We begin with a table of 17 crystals that contain aluminium and their effective hole mass and volume per atom. The values come from calculations with optB88-vdW, carried out in CP2K 2026.2. We should keep in mind that the mean atomic mass is taken from the formula. It is not a calculated result.

| crystal | structure | mean atomic mass (u) | hole mass (mₑ) | volume per atom (Å³) |
|---|---|---|---|---|
| AlAgTe2 | I-42d | 97.5 | 0.26 | 31.79 |
| AlGa4P5 | I-4m2 | 46.1 | 0.22 | 21.00 |
| AlB7P8 | Pmm2 | 21.9 | 0.46 | 17.28 |
| Al3Ga2InP6 | P3m1 | 43.4 | 0.36 | 21.81 |
| AlB3P2N2 | Pmm2 | 18.7 | 0.40 | 13.50 |
| AlInP2 | P-4m2 | 50.9 | 0.24 | 23.56 |
| Al3AsP2 | P3m1 | 36.3 | 0.32 | 21.59 |
| Al3BAs2P2 | P3m1 | 37.9 | 0.28 | 19.91 |
| Al6GaAs6P | R3m | 50.9 | 0.22 | 23.22 |
| Al4TeSeS2 | P3m1 | 47.3 | 0.32 | 25.19 |
| AlB7As8 | Pmm2 | 43.9 | 0.42 | 19.84 |
| Al6SbP5 | P3m1 | 36.5 | 0.29 | 22.22 |
| GaAlAs2 | P-4m2 | 61.6 | 0.12 | 23.83 |
| AlSb | wurtzite | 74.4 | 0.20 | 30.22 |
| Al6Sb3As2P | Cm | 59.0 | 0.21 | 26.29 |
| AlInAsP | P3m1 | 61.9 | 0.14 | 25.00 |
| AlBP2 | P-4m2 | 24.9 | 0.33 | 16.09 |

There is a tendency in the table for the effective hole mass to be smaller where the mean atomic mass is higher. The tendency is not without exceptions. Compare AlAgTe2 with Al6Sb3As2P: the mean atomic mass of AlAgTe2, 97.5 u, is higher than the 59.0 u of Al6Sb3As2P, and yet the effective hole mass of AlAgTe2, 0.26 mₑ, is larger than that of Al6Sb3As2P, 0.21 mₑ. If we take the 5 crystals that contain boron, their mean effective hole mass is 0.38 mₑ. For the remaining crystals it is 0.24 mₑ. Among the crystals in the table, AlB7P8 has the largest effective hole mass (0.46 mₑ), and GaAlAs2 has the smallest effective hole mass (0.12 mₑ).